# Computed outward shift of the neighbours, defect formation energy and maximum shift of a host atom of selected point defects in crystals that contain silicon

For 9 point defects in crystals that contain silicon, the outward shift of the neighbours, defect formation energy and maximum shift of a host atom were calculated in UPET 0.3.1 with PET-OMat-S. The results are tabulated here.

\begin{tabular}{lrrrrr}
\hline
crystal & crystal structure & defect & mean outward shift of neighbours (Å) & defect formation energy (eV) & max. shift of a host atom (Å) \\
\hline
SiGe & zinc blende & Ge-on-Si antisite, cell of 32 atoms & 0.05 & 0.0 & 0.046 \\
SiGe2Pb & P3m1 & Si-on-Ge antisite (next to 1 Pb and 3 Si), cell of 32 atoms & -0.05 & 0.3 & 0.062 \\
W2MoSi6 & C222 & Mo vacancy, cell of 35 atoms & -0.07 & 2.8 & 0.101 \\
Si3Ge3N8 & C2 & N vacancy (site 1 of 4), cell of 27 atoms & -0.06 & 2.9 & 0.139 \\
Si2Ge3Sn & P3m1 & Sn-on-Ge antisite (site 2 of 6), cell of 48 atoms & 0.11 & 0.2 & 0.156 \\
TiNiSi2 & P4/mmm & Ni-on-Si antisite, cell of 32 atoms & -0.03 & -0.8 & 0.201 \\
Mg2SiO4 & spinel & Mg-on-Si antisite, cell of 56 atoms & 0.26 & 5.9 & 0.259 \\
Si5C & I-4m2 & C vacancy, cell of 53 atoms & 0.00 & 2.0 & 0.262 \\
TiPtSi & half-Heusler & Pt vacancy, cell of 23 atoms & -0.14 & 3.4 & 0.271 \\
\hline
\end{tabular}

In this set, the outward shift of the neighbours is no guide to the defect formation energy. Of all entries, the Mg-on-Si antisite in Mg2SiO4 shows the largest outward shift of the neighbours (0.26 Å) and the Pt vacancy in TiPtSi the smallest outward shift of the neighbours (-0.14 Å). Conventions: neutral defects, energies relative to the pure elements for exchanged atoms.